I used Elk 10.4.9 with LDA to calculate the band gaps of the 10 crystals of space group Cmmm that contain oxygen in this table. I did not relax the structures with the method used for these numbers. They were relaxed with PBEsol first. The mean atomic mass column comes straight from the formula, not from the calculations.

| crystal | band gap (eV) | mean atomic mass (u) |
|---|---|---|
| ZrHfO4 | 3.6 | 56 |
| SiGeO4 | 3.0 | 27 |
| HfSnO4 | 2.2 | 60 |
| Ta2O5 | 2.1 | 63 |
| ZrTiO4 | 2.1 | 34 |
| SnSiO4 | 2.0 | 35 |
| ZrGeO4 | 1.3 | 38 |
| TiSiO4 | 1.0 | 23 |
| NbMoO4 | 0.0 | 42 |
| TaNbO4 | 0.0 | 56 |

The band gap and the mean atomic mass do not appear to be related in any clear way here.